Table of minimum direct gaps, crystals of four elements

The table gives minimum direct gaps of 11 crystals of four elements. These are calculated values, obtained with HSEsol in the unnamed plane-wave code. All geometries come from a prior relaxation with LDA. Unlike the other columns, mean atomic mass is not a calculated value. It is set by the formula.

| crystal | mean atomic mass (u) | minimum direct gap (eV) |
|---|---|---|
| ScAlGa2O6 (Cm) | 30.7 | 5.300 |
| SiGe2SnO8 (Cmm2) | 35.0 | 3.994 |
| RbVCrO6 (Imma) | 31.6 | 1.885 |
| Cs2ZrI5Br (I4mm) | 119.0 | 2.400 |
| ZrSiGe2O8 (Cmm2) | 32.7 | 4.323 |
| Cs2TiI5Br (I4mm) | 114.2 | 1.624 |
| Y2ScInN4 (R-3m) | 49.2 | 2.482 |
| BaBiClO2 (Cmcm) | 82.8 | 4.421 |
| HfTl4SnF12 (P-3m1) | 74.6 | 5.349 |
| HfSiGe2O8 (Cmm2) | 40.0 | 4.408 |
| TiTl4SnF12 (P-3m1) | 67.3 | 4.915 |

In this table the minimum direct gap and the mean atomic mass show no clear relation. ScAlGa2O6 (5.300 eV) and HfTl4SnF12 (5.349 eV) are close in minimum direct gap. Their mean atomic mass values, 30.7 u and 74.6 u, are well apart. The minimum direct gap of HfTl4SnF12 is the largest in the set (5.349 eV). The minimum direct gap of Cs2TiI5Br is the smallest (1.624 eV). The 3 crystals that contain tin have a mean minimum direct gap of 4.753 eV. The others average 3.355 eV.